Calculations with PBE+D3(BJ), performed in CP2K, provide the ionisation energy, electron affinity and band gap of the 8 films with (010) faces shown below. Before these calculations, all structures had been relaxed using PBE.

```
crystal,crystal structure,film,ionisation energy (eV),electron affinity (eV),band gap (eV)
La4S5O(010),Cm,8.6 Å,4.35,2.03,2.32
Ga2InSb3(010),Imm2,13.5 Å,4.47,3.98,0.48
Mg3ZnO4(010),C2/m,6.0 Å,4.79,3.42,1.37
Ga2In3As5(010),Cm,4.2 Å,5.04,3.51,1.53
Mg2ZnO3(010),Immm,8.6 Å,5.10,2.76,2.34
Al3SbAsP(010),Imm2,4.1 Å,5.15,3.75,1.40
Mg3Zn2O5(010),Immm,6.4 Å,5.18,2.87,2.31
AlGa2InP4(010),Cm,4.0 Å,5.71,3.68,2.03
```

At 2.34 eV, Mg2ZnO3(010) has the largest band gap in the table, and Ga2InSb3(010), at 0.48 eV, has the smallest. There is a general tendency for the electron affinity to be smaller when the band gap is larger. The tendency does not hold for AlGa2InP4(010) and Mg3ZnO4(010): AlGa2InP4(010) has the larger band gap of the two, 2.03 eV against 1.37 eV, but its electron affinity, 3.68 eV, is larger than that of Mg3ZnO4(010), 3.42 eV. A similar band gap, 2.32 eV for La4S5O(010) and 2.31 eV for Mg3Zn2O5(010), does not imply a similar electron affinity here, since the values are 2.03 eV and 2.87 eV. The 4 crystals that contain oxygen have a mean band gap of 2.08 eV, compared with 1.36 eV for the rest.